## Calculated volume per atom and density of crystals that contain strontium

Using UPET at the PET-OMat-S level, we have calculated the volume per atom and density of 14 crystals that contain strontium. The results are collected in the table below. Values of the mean atomic mass are derived from the formula rather than from the calculations.

```
crystal               mean atomic mass (u)  volume per atom (Å³)  density (g/cm³)
BaSrLi2H6 (P4/mmm)                      24                  12.0            3.395
SrC6 (Pm-3m)                            23                  10.2            3.708
Sr2TeS (R-3m)                           84                  32.6            4.261
Sr2Fe2S2OF2 (I4/mmm)                    45                  17.1            4.375
SrCoCO2 (P4/mmm)                        38                  12.0            5.263
BaSrTi2O6 (P4mm)                        42                  12.9            5.355
Ba3SrBi2 (Immm)                        153                  45.3            5.604
BaSrZr2O6 (Pmm2)                        50                  14.9            5.619
BaSrNb2O6 (P4/mmm)                      51                  14.0            6.016
RbSrLaWO6 (F-43m)                       59                  16.2            6.061
SrZrNi4P4 (C2/m)                        54                  14.1            6.314
SrRuO3 (I4/mcm)                         47                  12.4            6.331
BaSrZrHfO6 (P4mm)                       59                  14.7            6.683
SrEuHfSnO6 (F-43m)                      63                  14.0            7.503
```

Ba3SrBi2 shows the largest volume per atom of the set (45.3 Å³). At the other end lies SrC6, with 10.2 Å³. A higher mean atomic mass is, for the most part, accompanied by a larger volume per atom. One exception is SrEuHfSnO6 relative to Sr2Fe2S2OF2. The mean atomic mass is 63 u for SrEuHfSnO6 and 45 u for Sr2Fe2S2OF2, but the volume per atom of SrEuHfSnO6, 14.0 Å³, is smaller than the 17.1 Å³ of Sr2Fe2S2OF2.